The band gap and mean nearest-neighbour distance of films with (110) faces that contain phosphorus, as calculated

For 11 films with (110) faces that contain phosphorus, I calculated the band gap and mean nearest-neighbour distance with LDA in VASP 6.6.1, and the results are in the table below.

| crystal | crystal structure | film | band gap (eV) | mean nearest-neighbour distance (Å) |
|---|---|---|---|---|
| In3SbP2(110) | – | 12 Å, Sb at the surface | 0.33 | 2.54 |
| InP(110) | – | 12 Å, P at the surface | 1.05 | 2.51 |
| Ga2SbP(110) | – | 9 Å, P at the surface | 0.33 | 2.43 |
| GaPO4(110) | C222_1 | 14.5 Å | 4.19 | 1.58 |
| BP(110) | zinc blende | 6.4 Å | 0.47 | 1.90 |
| In3AsP2(110) | – | 12 Å, As at the surface | 0.92 | 2.52 |
| In5Sb3P2(110) | – | 11 Å, P at the surface | 0.32 | 2.66 |
| Si6PN5O3(110) | – | 14 Å, P at the surface | 1.86 | 1.69 |
| AlP(110) | zinc blende | 3.9 Å | 2.19 | 2.28 |
| In2SbP(110) | – | 9 Å, P at the surface | 0.51 | 2.61 |
| ZnSnP2(110) | I-42d | 7.9 Å | 0.55 | 2.36 |

Broadly speaking, a crystal with a larger band gap has a smaller mean nearest-neighbour distance, but the pattern is not strict. Compare InP(110) with BP(110). The band gap of InP(110) is larger (1.05 eV against 0.47 eV), and still its mean nearest-neighbour distance of 2.51 Å is larger than that of BP(110), which is 1.90 Å. In terms of mean nearest-neighbour distance, the range runs from 1.58 Å for GaPO4(110) up to 2.66 Å for In5Sb3P2(110).